Maximum shift of a host atom, defect formation energy and outward shift of the neighbours of point defects in crystals that contain nitrogen

The table lists the maximum shift of a host atom, defect formation energy and outward shift of the neighbours of 9 point defects in crystals that contain nitrogen, calculated with PET-OMat-S in UPET.

```
crystal,crystal structure,defect,max. shift of a host atom (Å),defect formation energy (eV),mean outward shift of neighbours (Å)
AlIn3N4,R3m,"In vacancy (site 1 of 3), cell of 31 atoms",0.210,5.9,0.18
Sc5InN6,P2/m,"N vacancy (site 3 of 4), cell of 23 atoms",0.067,3.9,0.06
ScInN2,P3m1,"N vacancy (next to 1 In and 3 Sc), −1% biaxial strain in the (0001) plane, cell of 35 atoms",0.261,2.5,-0.03
AlGaAsN,P3m1,"Ga-on-Al antisite (site 1 of 3), cell of 36 atoms",0.674,0.8,0.67
ZrHfTiN3,P3m1,"Ti-on-Zr antisite, cell of 24 atoms",0.061,0.2,-0.05
AlBN2,P3m1,"B-on-Al antisite, cell of 36 atoms",0.201,0.2,-0.19
ZrTiN2,R-3m,"Zr-on-Ti antisite, cell of 28 atoms",0.048,0.0,0.05
Al2GaIn3N6,Cm,"Al-on-In antisite (site 1 of 2), cell of 36 atoms",0.237,-3.2,-0.21
Sc2InN3,C2/m,"Sc-on-In antisite, cell of 24 atoms",0.078,-4.6,-0.05
```

The defect formation energy and the outward shift of the neighbours tend to rise together across the table. The tendency does not hold for the N vacancy in Sc5InN6 and the Ga-on-Al antisite in AlGaAsN. Although the N vacancy in Sc5InN6 has a higher defect formation energy, 3.9 eV against 0.8 eV, its outward shift of the neighbours of 0.06 Å is smaller than the 0.67 Å of the Ga-on-Al antisite in AlGaAsN. Of all entries, the Ga-on-Al antisite in AlGaAsN has the largest outward shift of the neighbours (0.67 Å) and the Al-on-In antisite in Al2GaIn3N6 the smallest outward shift of the neighbours (−0.21 Å).

The defects are neutral. For their energies, atoms are taken from or given to the pure elements.